Films with (0001) faces compared by band gap, electron affinity and ionisation energy

The following table gathers the band gap, electron affinity and ionisation energy of 12 films with (0001) faces. All values come from calculations with HSE06@PBE, carried out in GPAW. The starting point for these calculations was a set of structures already relaxed with PBE.

```
crystal           crystal structure                    film  band gap (eV)  electron affinity (eV)  ionisation energy (eV)
SnO2(0001)                   P3_121                   6.4 Å          2.905                     6.5                     9.4
Al2Rh4S9(0001)                    –  8 Å, Al at the surface          1.920                     5.0                     6.9
In2S3(0001)                    R-3c                   8.9 Å          2.648                     4.8                     7.5
GeO2(0001)                   P3_121                  11.5 Å          5.132                     4.6                     9.7
Ge15P2N18(0001)                   –   8 Å, P at the surface          2.087                     4.5                     6.6
Si15P2N18(0001)                   –   7 Å, P at the surface          2.764                     3.9                     6.7
Si(0001)                   P6_3/mmc        12.7 Å, H-capped          1.331                     3.5                     4.9
Si15Sb2N18(0001)                  –  7 Å, Sb at the surface          2.248                     3.5                     5.7
Ga3InO6(0001)                     –  9 Å, In at the surface          3.256                     3.4                     6.7
GaP(0001)                      R-3m                   6.4 Å          2.509                     2.8                     5.3
K3P(0001)                  P6_3/mmc                   5.1 Å          0.755                     1.7                     2.5
Al2O3(0001)                    R-3c                  13.1 Å          6.437                     1.4                     7.8
```

The band gap ranges from 0.755 eV for K3P(0001) up to 6.437 eV for Al2O3(0001). In most cases, a crystal with a larger band gap also has a higher ionisation energy, though this should be read as a tendency rather than a strict rule.

GaP(0001) is one case that doesn't fit. Its band gap of 2.509 eV is larger than the 1.920 eV of Al2Rh4S9(0001). Its ionisation energy of 5.3 eV is lower than the 6.9 eV of Al2Rh4S9(0001). Averaging over the 4 crystals that contain oxygen, we obtain a band gap of 4.433 eV, whereas the rest of the table gives 2.033 eV.